### Band gap and effective electron mass across crystals that contain aluminium

For 9 crystals that contain aluminium, I ran AM05 calculations in Quantum ESPRESSO 7.5 and collected the band gap and effective electron mass in the table below.

\begin{tabular}{lrr}
\hline
crystal & band gap (eV) & electron mass (mₑ) \\
\hline
ScAlO3 (R3c) & 4.78 & 3.337 \\
Y2ScAlO6 (P-6m2) & 3.17 & 0.885 \\
La2YAlO6 (P3m1) & 2.80 & 0.638 \\
Al4As3P (P3m1) & 1.60 & 0.361 \\
AlP (wurtzite) & 1.86 & 0.321 \\
AlAs (zinc blende) & 1.41 & 0.315 \\
GaAlN2 (R3m) & 2.63 & 0.220 \\
Al4SbAs3 (P3m1) & 0.58 & 0.142 \\
YAlN2 (P4/mmm) & 0.41 & 0.085 \\
\hline
\end{tabular}

There is a tendency for the effective electron mass to be larger where the band gap is larger. GaAlN2 has a larger band gap than Al4As3P (2.63 eV vs. 1.60 eV), yet the effective electron mass of GaAlN2 is smaller: 0.220 mₑ vs. 0.361 mₑ. Of these crystals, 3 contain oxygen. Their mean band gap is 3.58 eV, while the others have a mean of 1.42 eV. The extremes of the band gap are ScAlO3 at 4.78 eV and YAlN2 at 0.41 eV.